I ran PBE+U calculations in VASP 6.6.1 for 13 crystals of space group P6_3/mmc, and the table below gives the volume per atom and maximum atomic spin moment that came out of them. The mean atomic mass in the table is not a result of the calculations but follows directly from the formula.

```
crystal     mean atomic mass (u)  volume per atom (Å³)  max. spin moment of an atom (μB)
Ba2SrMn3O9                    45                  12.5                              3.01
BaSrV2O6                      42                  13.1                              0.92
Ba3V2NiO9                     48                  13.3                              1.79
In2Co2O5                      48                  13.4                              2.72
Mn4InFeO7                     39                  13.4                              4.58
Ba3MnIr2O9                    66                  14.3                              4.52
K3FeNi2F9                     31                  14.4                              3.76
Rb3MnCo2F9                    40                  15.8                              4.69
Cs3Zn2CoF9                    51                  16.5                              2.80
EuIr9P5                      136                  16.6                              6.73
Cs3Zn2FeF9                    50                  16.7                              3.79
Cs3MnZn2F9                    50                  17.0                              4.68
Gd10CoSn3                    142                  29.6                              7.02
```

The maximum atomic spin moment and the volume per atom broadly go together here, so that a larger maximum atomic spin moment usually comes with a larger volume per atom. An example that does not follow the pattern is Mn4InFeO7, whose maximum atomic spin moment of 4.58 μB exceeds the 2.80 μB of Cs3Zn2CoF9, while the volume per atom of Mn4InFeO7 (13.4 Å³) is smaller than that of Cs3Zn2CoF9 (16.5 Å³). No crystal in the table has a maximum atomic spin moment above that of Gd10CoSn3, which is 7.02 μB, or below that of BaSrV2O6, which is 0.92 μB. The 4 crystals that contain barium have a mean maximum atomic spin moment of 2.56 μB, while the others average 4.53 μB.